## Carbon-doped crystals that contain nitrogen: substitution energy, change in volume per atom and density of states near the Fermi level

The table below lists the substitution energy, change in volume per atom and density of states near the Fermi level of 6 carbon-doped crystals that contain nitrogen, all calculated with HSE06 in the unnamed plane-wave code.

\begin{tabular}{lrrrrr}
\hline
crystal & crystal structure & defect & substitution energy (eV) & change in volume (\%) & DOS within 0.4 eV of the Fermi level (states/eV per atom) \\
\hline
Nb4N5 & I4/m & C-doped, cell of 36 atoms & 1.52 & 0.435 & 0.160 \\
Zr2InN & P6\_3/mmc & C-doped, cell of 32 atoms & 1.13 & 0.619 & 0.331 \\
Zr3InN2 & P6\_3/mmc & C-doped, cell of 36 atoms & 1.35 & 0.638 & 0.392 \\
Hf5N4 & R-3m & C-doped, cell of 36 atoms & 0.97 & 0.427 & 0.340 \\
Sc3GeN2 & P6\_3/mmc & C-doped, cell of 36 atoms & 2.40 & 1.096 & 0.179 \\
Hf4InN3 & P6\_3/mmc & C-doped, cell of 48 atoms & 0.80 & 0.328 & 0.184 \\
\hline
\end{tabular}

As a rough rule, crystals with a higher substitution energy here also tend to have a larger change in volume per atom, though not in every case. C-doped Nb4N5 and C-doped Zr2InN go against the trend. The substitution energy is higher for C-doped Nb4N5 (1.52 eV versus 1.13 eV), but the change in volume per atom of C-doped Nb4N5 (0.435 %) is smaller than that of C-doped Zr2InN (0.619 %).